## Table of volume per atom, formation energy and density for crystals of space group Cm

This table covers 10 crystals of space group Cm. Their volume per atom, formation energy and density were obtained from calculations with MACE-MPA-0 in MACE. The column for mean atomic mass reflects only the formula of each crystal, not any calculated property.

```
crystal	volume per atom (Å³)	mean atomic mass (u)	formation energy (eV/atom)	density (g/cm³)
VMoSiGe3	14.7	65.5	-0.21	7.4
Al3InCd2O8	11.8	39.2	-2.23	5.5
MgZn2Te2Se	29.2	81.5	-0.69	4.6
CdHg3Te2SeS	32.8	135.1	-0.26	6.8
B2SbN3	15.0	30.9	-0.54	3.4
Cd3SeS2	27.6	80.1	-0.64	4.8
LuIn3O6	13.8	61.5	-2.19	7.4
Ga2In3As3N2	21.0	73.7	-0.09	5.8
Ta3WSi4Ge4	15.2	94.1	-0.24	10.3
AlGaSe3	23.1	66.7	-0.63	4.8
```

The mean atomic mass and the volume per atom tend to rise together in this table. Take LuIn3O6 and B2SbN3. The mean atomic mass of LuIn3O6 is higher, 61.5 u against 30.9 u, but its volume per atom, 13.8 Å³, is smaller than that of B2SbN3, 15.0 Å³.

VMoSiGe3 and AlGaSe3 have nearly the same mean atomic mass (65.5 u and 66.7 u) but clearly different values of the volume per atom, at 14.7 Å³ and 23.1 Å³. Of the entries, 4 contain selenium. Their volume per atom averages 28.2 Å³, against 15.2 Å³ for the others. The volume per atom ranges from 11.8 Å³ for Al3InCd2O8 to 32.8 Å³ for CdHg3Te2SeS.